### Results for crystals of three elements: mean nearest-neighbour distance, formation energy and density

We computed mean nearest-neighbour distance, formation energy and density with r2SCAN in VASP 6.6.1 for 9 crystals of three elements, and the table gives the results.

```
crystal           mean nearest-neighbour distance (Å)  formation energy (eV/atom)  density (g/cm³)
CaSe4S (Cmcm)                                  2.3534                      −0.548              3.5
Y4SiO8 (C2/m)                                  2.0254                      −3.520              4.8
Zn3Te2Se (P3m1)                                2.5476                      −0.635              5.5
Zn4Cd3O7 (Imm2)                                2.0245                      −1.429              6.2
MnNi6Sn (P4/mmm)                               2.5221                      −0.162              9.2
RuMo3Ge4 (R3)                                  2.4777                      −0.102              9.3
Ta2SiGe (Cmmm)                                 2.5846                      −0.136             11.9
Nb4W3Mo (Pm)                                   2.7631                      −0.059             12.6
AlW2Mo (Imm2)                                  2.6707                      −0.012             13.1
```

At one end of the formation energy range we find AlW2Mo with −0.012 eV/atom, and at the other end Y4SiO8 with −3.520 eV/atom. If you compare crystals two at a time, the one with the higher density mostly also has the higher formation energy. Look at Zn4Cd3O7 and CaSe4S to see that the rule is not strict: Zn4Cd3O7 has a higher density (6.2 g/cm³ against 3.5 g/cm³), but a lower formation energy (−1.429 eV/atom against −0.548 eV/atom).